Elastic constant C44, elastic constant C12 and mean nearest-neighbour distance across crystals that contain platinum

Calculated values of elastic constant C44, elastic constant C12 and mean nearest-neighbour distance for 13 crystals that contain platinum follow. All runs used PBE in VASP.

| crystal | structure | C44 (GPa) | C12 (GPa) | mean nearest-neighbour distance (Å) |
|---|---|---|---|---|
| FePt | CsCl type | 78.93 | 229.1 | 2.647 |
| ZnPt3 | Cu3Au type | 93.81 | 183.6 | 2.778 |
| PtIrMo6 | Pm-3 | 60.32 | 164.2 | 2.565 |
| PdPt | P4/mmm | 73.18 | 140.4 | 2.791 |
| HfPtGe | half-Heusler | 77.52 | 121.8 | 2.672 |
| Sr2PtSO6 | I4/m | 14.40 | 87.5 | 1.936 |
| ScPtSb | half-Heusler | 61.95 | 83.6 | 2.768 |
| In2Pt | antifluorite | 28.83 | 73.1 | 2.805 |
| PtAs2 | Pa-3 | 66.68 | 58.8 | 2.477 |
| PtBi2 | I4/mmm | 15.06 | 57.1 | 2.997 |
| Ti3PtS8 | R-3m | 17.79 | 26.2 | 2.426 |
| Zr3PtS8 | R-3m | 16.32 | 23.7 | 2.498 |
| CsKPtBr3Cl3 | R3m | 4.17 | 5.6 | 2.684 |

Elastic constant C44 and elastic constant C12 mostly rise together here. One exception: PtAs2 has a higher elastic constant C44 than Sr2PtSO6 (66.68 GPa against 14.40 GPa), while its elastic constant C12 is lower (58.8 GPa against 87.5 GPa). FePt (78.93 GPa) and HfPtGe (77.52 GPa) nearly match in elastic constant C44. In elastic constant C12 they differ clearly, 229.1 GPa against 121.8 GPa. Averaged over the 3 crystals that contain sulfur, the elastic constant C12 is 45.8 GPa. The remaining crystals average 111.7 GPa. The elastic constant C12 ranges from 5.6 GPa for CsKPtBr3Cl3 to 229.1 GPa for FePt.